### A survey of density, shear modulus, formation energy and bulk modulus in crystals of four elements

All entries in the table below, the density, shear modulus, formation energy and bulk modulus of 6 crystals of four elements, are results of calculations with PET-MAD-S 1.6+D3(BJ) performed in UPET.

| crystal | density (g/cm³) | shear modulus (GPa) | formation energy (eV/atom) | bulk modulus (GPa) |
|---|---|---|---|---|
| Ga2In2Sb3P (C2) | 5.5 | 27.98 | -0.23 | 52.1 |
| SiGe4SnN8 (Pm) | 5.2 | 74.49 | -0.29 | 155.3 |
| Cs3Rb2Ca2As3 (Imm2) | 3.9 | 12.98 | -0.73 | 21.5 |
| WMo3Se2S6 (Pmm2) | 6.1 | 40.18 | -0.97 | 55.3 |
| Rb4TiPtBr12 (P-3m1) | 4.6 | 6.53 | -1.62 | 15.4 |
| MoSiN2F4 (Amm2) | 3.3 | 11.19 | -2.06 | 24.9 |

In this set, no crystal exceeds SiGe4SnN8 in shear modulus (74.49 GPa), and none falls below Rb4TiPtBr12 (6.53 GPa). On the whole, the bulk modulus is higher in crystals whose shear modulus is higher, although not in every case. Compare Cs3Rb2Ca2As3 with MoSiN2F4. Although Cs3Rb2Ca2As3 has the higher shear modulus (12.98 GPa versus 11.19 GPa), its bulk modulus of 21.5 GPa is lower than that of MoSiN2F4, which is 24.9 GPa.